# Crystals that contain platinum: density and volume per atom

The following table contains calculated values: the density and volume per atom of 13 crystals that contain platinum, obtained with r2SCAN in GPAW. The mean atomic mass follows from the formula and is therefore not a calculated result.

| crystal | structure | density (g/cm³) | volume per atom (Å³) | mean atomic mass (u) |
|---|---|---|---|---|
| NbCo2Pt | P4/mmm | 12.74 | 13.227 | 101.5 |
| Cu3Pt | Cu3Au type | 12.68 | 12.629 | 96.4 |
| Co3PdPt2O6 | C2/m | 10.34 | 10.296 | 64.1 |
| Co2PdPtGe4 | Pm | 10.09 | 14.608 | 88.7 |
| ScPt3B | Pm-3m | 14.06 | 15.139 | 128.2 |
| YPt3 | Cu3Au type | 16.23 | 17.244 | 168.5 |
| PdPtAs4 | P2_1/c | 9.16 | 18.163 | 100.2 |
| Cd3PtTeSe3 | P4/mmm | 8.22 | 22.644 | 112.1 |
| Hg2Pt | P4/mmm | 14.65 | 22.522 | 198.8 |
| PtGeTeSe | P4/mmm | 9.27 | 21.236 | 118.6 |
| TiPt | CsCl type | 12.74 | 15.837 | 121.5 |
| Mn3PtO | P-4m2 | 9.19 | 13.580 | 75.2 |
| ScPt | CsCl type | 11.19 | 17.811 | 120.0 |

Of the crystals listed, YPt3 has the highest density, 16.23 g/cm³, and Cd3PtTeSe3 the lowest, 8.22 g/cm³. A tendency can be seen in the table: a higher mean atomic mass mostly comes with a higher density.

Compare Cd3PtTeSe3 with Co3PdPt2O6. The mean atomic mass is higher for Cd3PtTeSe3 (112.1 u, against 64.1 u), while the density of Cd3PtTeSe3 is lower (8.22 g/cm³, against 10.34 g/cm³). The volume per atom of Cd3PtTeSe3 is 22.644 Å³, whereas that of Co3PdPt2O6 is 10.296 Å³. This difference outweighs the heavier atoms of Cd3PtTeSe3 and makes it the less dense crystal. Another case that does not follow the tendency concerns PtGeTeSe and Cu3Pt. PtGeTeSe has the higher mean atomic mass of the two (118.6 u compared with 96.4 u), whereas its density is lower, at 9.27 g/cm³ compared with 12.68 g/cm³ for Cu3Pt. That PtGeTeSe is less dense than Cu3Pt, even with heavier atoms, follows from the greater room its atoms take up: the volume per atom is 21.236 Å³ for PtGeTeSe and 12.629 Å³ for Cu3Pt. For the 3 crystals that contain palladium, the density averages 9.86 g/cm³, against 12.10 g/cm³ for the other crystals. NbCo2Pt and PdPtAs4 have nearly the same mean atomic mass (101.5 u and 100.2 u) but clearly different densities: 12.74 g/cm³ and 9.16 g/cm³.